For 10 crystals that contain oxygen, the maximum atomic spin moment and formation energy were calculated with LDA using VASP 6.6.1. The results are given in the table below. The mean atomic mass in the table was obtained from the chemical formula and was not a result of the calculations.

```
crystal     structure  mean atomic mass (u)  max. spin moment of an atom (μB)  formation energy (eV/atom)
SrEuCuO4         I4mm                 52.45                             6.115                     −2.4370
FeAuC2O6          R-3                 37.28                             3.785                     −1.1928
Ba2LaFe3O9      P-3m1                 48.34                             2.588                     −2.4887
Ba2SrCo3O6         C2                 52.92                             2.231                     −1.9768
PrClO          P4/nmm                 64.12                             1.899                     −3.2875
VOF            P2_1/c                 28.65                             1.884                     −2.6963
TiTaNbVO8          Cm                 41.72                             1.682                     −3.0360
AuRuC2O6          R-3                 41.81                             0.610                     −1.0757
Ta2NbMoO8        Cmm2                 56.56                             0.333                     −2.8240
GaIn4CuO8       F-43m                 51.47                             0.201                     −1.7112
```

Of the crystals in the table, SrEuCuO4 had the largest maximum atomic spin moment (6.115 μB) and GaIn4CuO8 the smallest maximum atomic spin moment (0.201 μB). No clear relation between the mean atomic mass and the maximum atomic spin moment was found in this table. With 52.45 u and 52.92 u, SrEuCuO4 and Ba2SrCo3O6 hardly differed in mean atomic mass. Their maximum atomic spin moment, however, was 6.115 μB and 2.231 μB. The calculations say nothing about whether each of these crystals can be prepared. Some have only been proposed in theory.